I ran LDA calculations in CP2K for 12 point defects in crystals that contain arsenic, and the table collects the resulting maximum gap near the Fermi level and substitution energy.

| crystal | crystal structure | defect | max. gap near the Fermi level (eV) | substitution energy (eV) |
|---|---|---|---|---|
| Al6As5P | Pm | Mg-doped, cell of 24 atoms | 1.36 | 1.07 |
| Al2Ga3As2P3 | R3m | Si-doped, cell of 30 atoms | 1.25 | 1.43 |
| Al3AsP2 | Imm2 | Pb-doped, cell of 30 atoms | 1.20 | 2.37 |
| AlGaAsP | Pmm2 | In-doped, cell of 32 atoms | 1.19 | 0.81 |
| ZnSiAsP | Cc | Ga-doped, cell of 32 atoms | 1.07 | 0.39 |
| Al2SbAs | P-4m2 | Te-doped, cell of 32 atoms | 0.85 | 0.94 |
| Al2InAs3 | C222 | Ge-doped, cell of 24 atoms | 0.85 | 1.59 |
| Al4Sb2AsP | R3m | Ge-doped, cell of 32 atoms | 0.67 | 1.49 |
| Ga3AlAs4 | Pmm2 | Ge-doped, cell of 32 atoms | 0.59 | 1.47 |
| MgSnAsP | I2_12_12_1 | Bi-doped, cell of 32 atoms | 0.31 | 1.34 |
| Al3BAs2P2 | P3m1 | Si-doped, cell of 32 atoms | 0.27 | -0.69 |
| Al3AsPN | Imm2 | Sn-doped, cell of 30 atoms | 0.24 | 1.87 |

Comparing the substitution energy with the maximum gap near the Fermi level across the table, no obvious trend shows up. At the top end of the maximum gap near the Fermi level column sits Mg-doped Al6As5P with 1.36 eV. At the bottom end sits Sn-doped Al3AsPN with 0.24 eV.